# Distance to the site's neighbours, change in volume per atom and maximum gap near the Fermi level across a set of point defects in crystals that contain phosphorus

Using GPAW 26.7.0 with PBE+D3, the distance to the site's neighbours, change in volume per atom and maximum gap near the Fermi level were calculated for 6 point defects in crystals that contain phosphorus. The table below shows what came out.

| crystal | crystal structure | defect | mean distance to neighbours (Å) | change in volume (%) | max. gap near the Fermi level (eV) |
|---|---|---|---|---|---|
| Al2AsP | Cm | 25% Te, −3.6% biaxial strain in the (11-20) plane | 2.64 | 2.6 | 0.32 |
| Ga4AsP3 | R-3m | Si-doped, cell of 32 atoms | 2.39 | -0.4 | 0.33 |
| Ga2AsP | P-4m2 | S-doped, cell of 32 atoms | 2.49 | 1.1 | 0.71 |
| GaP | zinc blende | Pb-doped, cell of 32 atoms | 2.66 | 2.8 | 0.84 |
| GaAlP2 | P3m1 | 4.17% Se | 2.53 | 0.8 | 1.16 |
| AlP | zinc blende | Ge-doped, cell of 32 atoms | 2.45 | 1.1 | 1.21 |

In this table, a larger change in volume per atom mostly comes with a larger distance to the site's neighbours. We should read this as a tendency, since not every pair of crystals follows it. We can see an exception when we compare Ge-doped AlP with GaAlP2 with 4.17% Se. Ge-doped AlP has the larger change in volume per atom (1.1 % against 0.8 %), and yet its distance to the site's neighbours of 2.45 Å is smaller than the 2.53 Å of GaAlP2 with 4.17% Se. Among these crystals, the distance to the site's neighbours is largest for Pb-doped GaP, where it reaches 2.66 Å. It is smallest for Si-doped Ga4AsP3, at 2.39 Å.